Calculated density and volume per atom, crystals that contain oxygen

I computed density and volume per atom for 16 crystals that contain oxygen with SevenNet-0, using SevenNet. The results are in the table. The mean atomic mass follows from the formula alone.

\begin{tabular}{lrrr}
\hline
crystal & mean atomic mass (u) & density (g/cm³) & volume per atom (Å³) \\
\hline
HfO2 (Pbca) & 70.16 & 10.000 & 11.651 \\
TaAgO3 (R-3c) & 67.36 & 8.927 & 12.530 \\
Cd3Cu4O7 (Imm2) & 50.24 & 6.811 & 12.250 \\
LaSc2BiO6 (R32) & 53.38 & 6.536 & 13.562 \\
Cd2SiO4 (Imma) & 45.27 & 6.080 & 12.365 \\
InSnBrO3 (Pmmm) & 60.24 & 6.038 & 16.566 \\
CuSnO2 (I4mm) & 53.56 & 5.702 & 15.600 \\
SrCu2O3 (Pmmn) & 43.78 & 5.343 & 13.608 \\
ScNbO4 (P-4m2) & 33.64 & 5.203 & 10.738 \\
Mg4HfTiO8 (P222\_1) & 32.25 & 4.649 & 11.522 \\
Mg4Cd3O7 (Imm2) & 39.03 & 4.572 & 14.176 \\
MgZnO2 (P-6m2) & 30.42 & 4.368 & 11.566 \\
KCrO2 (C2/m) & 30.77 & 4.025 & 12.697 \\
VBO3 (R-3c) & 21.95 & 3.874 & 9.409 \\
InP3O9 (Cc) & 27.06 & 3.230 & 13.911 \\
Ti3SiO8 (P-4m2) & 24.97 & 1.822 & 22.765 \\
\hline
\end{tabular}

The mean atomic mass and the density tend to rise together in this table. InSnBrO3 and Cd3Cu4O7 go against this. InSnBrO3 has the higher mean atomic mass (60.24 u against 50.24 u), yet its density is lower: 6.038 g/cm³ against 6.811 g/cm³. For InSnBrO3 the volume per atom is 16.566 Å³, for Cd3Cu4O7 only 12.250 Å³. This outweighs the heavier atoms of InSnBrO3, so InSnBrO3 ends up less dense, as density is mean atomic mass over volume per atom. Of all entries, HfO2 has the highest density (10.000 g/cm³) and Ti3SiO8 the lowest (1.822 g/cm³).